This table holds 13 sheets that contain hafnium. Each row gives the band gap and electron affinity, calculated with r2SCAN+rVV10 in VASP. We take the structures as relaxed with r2SCAN+D3(BJ).

\begin{tabular}{lrrr}
\hline
crystal & form & band gap (eV) & electron affinity (eV) \\
\hline
Hf2TeSe2S & 2 layers & 0.338 & 4.90 \\
ZrHf3Se8 & single layer & 0.902 & 5.02 \\
ZrHf4Se10 & 2 layers & 0.820 & 5.09 \\
ZrHf2Se6 & 2 layers & 0.814 & 5.10 \\
HfSeS & single layer & 1.018 & 5.11 \\
ZrHfSe4 & 2 layers & 0.790 & 5.14 \\
Hf2Sn2Se5S3 & single layer & 1.208 & 5.15 \\
ZrHfS4 & single layer & 1.537 & 5.22 \\
Hf2TiSe6 & 2 layers & 0.288 & 5.40 \\
Zr2HfTiSe8 & 2 layers & 0.366 & 5.41 \\
Zr2HfSnS8 & single layer & 1.290 & 5.58 \\
ZrHf2TiS8 & single layer & 0.960 & 5.62 \\
HfSnSe2S2 & single layer & 0.282 & 6.20 \\
\hline
\end{tabular}

ZrHfS4 has the largest band gap in the table, at 1.537 eV. HfSnSe2S2 has the smallest, at 0.282 eV. Compare the electron affinity with the band gap. No clear trend links them in this set. Group the crystals. Those that contain selenium (10 of them) average 0.683 eV in band gap. The remaining ones average 1.262 eV.